## Computed elastic constant C11, lattice parameter a, elastic constant C33 and bulk modulus of crystals of space group I-4m2 that contain arsenic

Here we list elastic constant C11, lattice parameter a, elastic constant C33 and bulk modulus for 6 crystals of space group I-4m2 that contain arsenic. The calculations used PBE+D3(BJ) and were run in CP2K 2026.2.

```
crystal,C11 (GPa),a (Å),C33 (GPa),bulk modulus (GPa)
AlIn2As3,106.62,4.23,84.0,59.34
Al5Sb3As2,112.55,4.23,90.2,60.19
Al3SbAs2,120.95,4.13,95.5,65.12
In3As2N,113.73,4.09,85.5,68.24
Al3As2P,144.56,3.96,116.0,77.15
Al3As2N,178.90,3.74,109.3,92.75
```

Sorting by lattice parameter a roughly reverses the order by bulk modulus. Crystals with a larger lattice parameter a mostly have a lower bulk modulus. Al3As2N has the highest bulk modulus in the table, 92.75 GPa. AlIn2As3 has the lowest bulk modulus, 59.34 GPa.